For 10 crystals of space group Pm that contain oxygen, we calculated the band gaps with HSE06, using VASP 6.6.1. The results are collected in the table. The crystal structures were relaxed beforehand with PBEsol, a different method from the one used for these calculations. Keep in mind that the mean atomic mass is given by the formula. It is not an output of the calculations.

| crystal | mean atomic mass (u) | band gap (eV) |
|---|---|---|
| NaNbO3 | 33 | 3.3 |
| CuSbSe2O8 | 39 | 1.2 |
| AlGaO3 | 29 | 4.7 |
| Li4MgZnSiGeO8 | 22 | 5.7 |
| ZrHf2SiO8 | 50 | 5.6 |
| BaCaHf2O6 | 63 | 5.1 |
| ZrGeSn2O8 | 44 | 3.2 |
| Zr2TiPb3O9 | 66 | 3.8 |
| ZnHgSe2O8 | 46 | 3.2 |
| LaYH2O4 | 37 | 5.5 |

In this table, the band gap and the mean atomic mass show no clear relation. Li4MgZnSiGeO8 (band gap 5.7 eV, mean atomic mass 22 u) and ZrHf2SiO8 (band gap 5.6 eV, mean atomic mass 50 u) show that two crystals with nearly equal band gap can differ clearly in mean atomic mass. With 5.7 eV, the band gap of Li4MgZnSiGeO8 is the largest in this table. The band gap of CuSbSe2O8, 1.2 eV, is the smallest.

These calculations cannot decide whether each crystal can be made in practice, and a few of them exist only on paper.